For this exercise we calculated the effective electron mass and effective hole mass of 17 crystals of space group R3 with PBEsol, using GPAW 26.7.0, and collected the results in the table. Each crystal structure was first relaxed with PBE, and the calculations started from these geometries. Unlike the other values, the mean atomic mass needs no calculation beyond the formula.

```
crystal,mean atomic mass (u),electron mass (mₑ),hole mass (mₑ)
NaLiNb2O6,31,1.528,2.9
NaLiTaNbO6,40,1.358,2.9
ZnCdSn2O6,51,0.158,2.5
LuGa3O6,48,0.254,2.4
Ta2PbO6,74,1.058,2.4
MgCdGe2O6,38,0.235,2.3
MgCdSn2O6,47,0.214,2.3
ScGa3O6,35,0.298,2.2
Al2GaInO6,33,0.291,1.8
TaNbAg2O6,59,0.832,1.8
AlGa2InO6,38,0.231,1.6
Mg2TiSiO6,22,2.019,1.6
MgHf2CdO6,59,0.425,1.5
AlGa3O6,33,0.252,1.5
Li2NbPS6,33,1.333,1.3
Li2TaNbS6,48,0.496,0.7
InB2P3,38,0.372,0.3
```

For these crystals, the effective hole mass and the mean atomic mass appear to vary independently of each other. The 14 crystals that contain oxygen have a mean effective hole mass of 2.1 mₑ, the others one of 0.8 mₑ.